We computed outward shift of the neighbours and maximum shift of a host atom with PBEsol in VASP for 12 point defects in crystals that contain nitrogen, and the table gives the results.

| crystal | crystal structure | defect | mean outward shift of neighbours (Å) | max. shift of a host atom (Å) |
|---|---|---|---|---|
| ZrTiNbN3 | I4mm | Nb vacancy, cell of 29 atoms | 0.04 | 0.1 |
| Ba2H3NO6 | P-62m | Ba vacancy, cell of 23 atoms | -0.18 | 0.5 |
| ZnSnN2 | P-6m2 | Zn-on-Sn antisite, cell of 32 atoms | 0.03 | 0.1 |
| Sc3Al2N5 | R-3m | Al vacancy, cell of 39 atoms | 0.11 | 0.1 |
| Al3GaIn2N6 | Cm | N vacancy (site 3 of 6), cell of 35 atoms | 0.01 | 0.1 |
| CrMoN2 | Pmm2 | Cr vacancy, cell of 31 atoms | 0.07 | 0.1 |
| Zr2HfTiN4 | I4/mmm | N vacancy (next to 2 Hf, 2 Ti and 2 Zr), cell of 31 atoms | 0.05 | 0.1 |
| TiWN2 | P3m1 | W vacancy (site 1 of 2), cell of 31 atoms | -0.08 | 0.4 |
| ScAlN2 | Cmmm | Al vacancy, +1.6% biaxial strain in the (110) plane, cell of 31 atoms | 0.22 | 0.3 |
| YSc2InN4 | I-4m2 | Y-on-Sc antisite (site 1 of 2), cell of 32 atoms | 0.07 | 0.1 |
| MgSnN2 | R3m | Mg-on-Sn antisite, cell of 28 atoms | 0.01 | 0.1 |
| AlN | wurtzite | Al vacancy, cell of 35 atoms | 0.19 | 0.2 |

In this table, the maximum shift of a host atom and the outward shift of the neighbours show no clear relation to each other. The 4 crystals that contain aluminium have a mean outward shift of the neighbours of 0.13 Å, and the others one of 0.00 Å. The largest outward shift of the neighbours in the table belongs to the Al vacancy in ScAlN2 (0.22 Å), the smallest to the Ba vacancy in Ba2H3NO6 (-0.18 Å).